**Calculated transverse speed of sound and shear modulus of crystals that contain bromine**

Listed below are 16 crystals that contain bromine together with their transverse speed of sound and shear modulus. Each value is the result of an LDA calculation performed in SIESTA.

| crystal | transverse speed of sound (km/s) | shear modulus (GPa) |
|---|---|---|
| LiCuBrCl (Pm) | 1.33 | 6.69 |
| Mg2AsBr (R3m) | 1.75 | 9.29 |
| Cu4BrCl3 (P-43m) | 1.41 | 9.65 |
| Cu2BrCl (P-4m2) | 1.42 | 10.32 |
| Mg4AsBr3Cl2 (P-62m) | 1.81 | 10.38 |
| Mg2PBr (R3m) | 2.06 | 10.68 |
| Zn2AsBr (P3m1) | 1.56 | 12.05 |
| Zn2PBr (P3m1) | 1.87 | 15.74 |
| NaLiBr2 (P4/mmm) | 2.19 | 17.20 |
| Sn2SbBr (P-6m2) | 1.70 | 17.43 |
| KMgHBr2 (Pmmm) | 2.41 | 19.70 |
| Li6IBrCl4 (Cmmm) | 2.80 | 23.60 |
| Li3BrCl2 (I4/mmm) | 3.02 | 25.91 |
| Li6BrClO2 (P4/mmm) | 4.06 | 45.23 |
| KBa2BrO6 (Fm-3m) | 2.96 | 49.64 |
| Ba2LiBrO6 (Fm-3m) | 3.20 | 62.14 |

The shear modulus ranges from 6.69 GPa for LiCuBrCl to 62.14 GPa for Ba2LiBrO6. A higher shear modulus mostly goes together with a higher transverse speed of sound in this table. One departure from the trend concerns Sn2SbBr and Mg2PBr. With a shear modulus of 17.43 GPa, Sn2SbBr lies above Mg2PBr at 10.68 GPa, but its transverse speed of sound, 1.70 km/s, is lower than that of Mg2PBr, 2.06 km/s. Whether all of these crystals can actually be prepared is not determined by the calculations, and several of them exist only on paper.